### Titanium vacancies and their maximum gap near the Fermi level, outward shift of the neighbours, defect formation energy and maximum shift of a host atom

Here you find calculated maximum gap near the Fermi level, outward shift of the neighbours, defect formation energy and maximum shift of a host atom for 12 titanium vacancies. The method is PBEsol, and the program is VASP.

```
crystal     crystal structure                                      defect  max. gap near the Fermi level (eV)  mean outward shift of neighbours (Å)  defect formation energy (eV)  max. shift of a host atom (Å)
Ti4PbP6O24                R-3  Ti vacancy (site 2 of 2), cell of 34 atoms                                2.44                                  0.27                          17.1                          0.548
HfTi3O8                    P2  Ti vacancy (site 3 of 3), cell of 23 atoms                                3.05                                  0.16                          16.2                          0.287
MgTiO3                    R-3                Ti vacancy, cell of 39 atoms                                2.73                                  0.24                          15.4                          0.353
Mg2TiGeO6                  R3                Ti vacancy, cell of 39 atoms                                2.55                                  0.22                          15.1                          0.304
TiO2                   rutile                Ti vacancy, cell of 23 atoms                                1.68                                  0.20                          15.1                          0.543
MgTi2CdO6                  R3  Ti vacancy (site 2 of 2), cell of 39 atoms                                2.81                                  0.26                          15.1                          0.401
La2Ti2SiO9               C2/m  Ti vacancy (site 1 of 2), cell of 27 atoms                                2.62                                  0.19                          15.0                          0.318
Mg2TiSiO6                  R3                Ti vacancy, cell of 39 atoms                                2.55                                  0.18                          14.6                          0.314
TiP2S6                   Fdd2                Ti vacancy, cell of 35 atoms                                0.93                                 −0.09                           6.4                          1.305
TiCoAs           half-Heusler                Ti vacancy, cell of 23 atoms                                0.58                                 −0.04                           4.3                          0.043
TiSiC2                 P6_3mc                Ti vacancy, cell of 31 atoms                                0.35                                  0.54                           4.1                          1.409
TiPtSn           half-Heusler                Ti vacancy, cell of 23 atoms                                0.56                                  0.07                           3.9                          0.066
```

The maximum gap near the Fermi level spans from 0.35 eV for the Ti vacancy in TiSiC2 to 3.05 eV for the Ti vacancy in HfTi3O8. Crystals with a higher defect formation energy tend to have a larger maximum gap near the Fermi level as well. Compare the Ti vacancy in Ti4PbP6O24 (defect formation energy 17.1 eV, maximum gap near the Fermi level 2.44 eV) with the Ti vacancy in MgTi2CdO6 (defect formation energy 15.1 eV, maximum gap near the Fermi level 2.81 eV). The Ti vacancy in Ti4PbP6O24 has the higher defect formation energy, yet the smaller maximum gap near the Fermi level.

Each defect is neutral. Its energy counts atoms that are exchanged with the pure elements.